Calculated band gaps for crystals of four elements

The table gives calculated band gaps for 15 crystals of four elements. The calculations were done in VASP 6.6.1 at the LAK level. All crystal structures come from an earlier relaxation with PBEsol. We did not need any calculation for the mean atomic mass, because it comes straight from the formula.

```
crystal       structure  band gap (eV)  mean atomic mass (u)
HfTi2SiO8          P2/m            2.3                 35.86
Ba3ZrTi2O9       P4/mmm            2.4                 49.53
K2TaNbO6         P4/mmm            2.2                 44.80
Al3InAs2P2         Pmm2            1.8                 50.94
Ge4Sn2Te3Se3         Cm            0.5                 95.64
RbYTeO             Pmm2            0.4                 79.49
SiGeSn2O8            P1            3.2                 38.84
Cs2Pt3Se2S2        Fmm2            1.7                119.24
Sr2NbSnO6        P4/mmm            0.0                 48.29
LiP2HO6             R32            4.1                 16.59
Fe6SiGe2Sn3        P3m1            0.0                 72.05
ZrHf2TiSi4         Pmm2            0.0                 76.05
MnAlBi2O6            R3            0.0                 59.59
Mg2Zn3CdO6           R3            1.9                 37.76
Na3PSe2S2          P2_1            2.2                 40.25
```

- The 3 crystals that contain phosphorus have a mean band gap of 2.7 eV, compared with 1.2 eV for the others.
- Most of the time, the crystals whose mean atomic mass is higher are the ones whose band gap is smaller.
- One case that goes against this is Cs2Pt3Se2S2 compared with Sr2NbSnO6. With a mean atomic mass of 119.24 u against 48.29 u, Cs2Pt3Se2S2 has the higher mean atomic mass, but its band gap of 1.7 eV is larger than the 0.0 eV of Sr2NbSnO6.
- The same thing happens with Ba3ZrTi2O9 and Mg2Zn3CdO6. Even though Ba3ZrTi2O9 has the higher mean atomic mass, at 49.53 u versus 37.76 u, its band gap is larger: 2.4 eV for Ba3ZrTi2O9 and 1.9 eV for Mg2Zn3CdO6.